# Calculated maximum shift of a host atom and gap between filled and empty levels of point defects in crystals that contain manganese

This table gives maximum shift of a host atom and gap between filled and empty levels for 13 point defects in crystals that contain manganese. The values are not measured. They were calculated with PBE, using the unnamed plane-wave code.

```
crystal,crystal structure,defect,max. shift of a host atom (Å),gap between filled and empty levels (eV)
Mn2NiO3,P-3m1,"Mn-on-Ni antisite, cell of 48 atoms",0.1,0.54
MnS,Cmc2_1,"Mn interstitial, cell of 33 atoms",0.1,0.19
Li4Nb3Mn3Te2O16,Cm,"Mn-on-Li antisite (site 4 of 4), cell of 28 atoms",0.2,0.02
MnSnO3,R-3,"Mn vacancy, cell of 39 atoms",0.2,0.00
MnSe,R-3m,"Mn interstitial, cell of 29 atoms",0.3,0.00
MnAl2O4,spinel,"Al vacancy, cell of 55 atoms",0.3,0.00
Cs2MnTe2,Ibam,"H interstitial, cell of 31 atoms",0.3,1.38
MnAlO3,P-1,"Al vacancy, cell of 29 atoms",0.5,0.25
NaMnO2,P2/c,"O interstitial, cell of 33 atoms",0.7,1.44
V2Mn2O7,C2/m,"V vacancy, cell of 32 atoms",1.0,0.64
Ba2MnO3,C2/c,"O interstitial, cell of 25 atoms",1.0,0.37
Li2Mn3CdO8,R-3m,"Li vacancy, cell of 27 atoms",1.4,0.00
K2MnPI,Ima2,"K interstitial, cell of 31 atoms",2.6,0.18
```

There is no clear trend linking the gap between filled and empty levels to the maximum shift of a host atom in this set of crystals.